## Calculated density and volume per atom of crystals of two elements

For 7 crystals of two elements, the density and volume per atom were calculated in VASP at the rev-vdW-DF2 level and are listed in the table. The column for mean atomic mass is taken from the formula of each crystal rather than calculated.

\begin{tabular}{lrrr}
\hline
crystal & density (g/cm³) & volume per atom (Å³) & mean atomic mass (u) \\
\hline
ZrS2 (CdI2 type) & 3.8 & 22.43 & 51.8 \\
Mg3Sb2 (P-3m1) & 4.0 & 26.24 & 63.3 \\
HfS2 (CdI2 type) & 6.1 & 22.03 & 80.9 \\
FeI2 (CdI2 type) & 5.6 & 30.43 & 103.2 \\
CuPt (P4/nmm) & 15.8 & 13.60 & 129.3 \\
PtTe (R-3m) & 11.6 & 23.15 & 161.3 \\
Au2Pb (cubic Laves) & 15.4 & 21.66 & 200.4 \\
\hline
\end{tabular}

There is a general tendency for the volume per atom to be smaller in crystals where the density is higher. The tendency does not hold for FeI2 and ZrS2. With a density of 5.6 g/cm³ against 3.8 g/cm³, FeI2 still has a volume per atom of 30.43 Å³, which is larger than the 22.43 Å³ of ZrS2.

Although the atoms of FeI2 take up more room than those of ZrS2, they are heavier on average: 103.2 u against 51.8 u. Density is mean atomic mass over volume per atom, so the heavier atoms make FeI2 the denser crystal. Across the table the volume per atom ranges from 13.60 Å³ for CuPt to 30.43 Å³ for FeI2.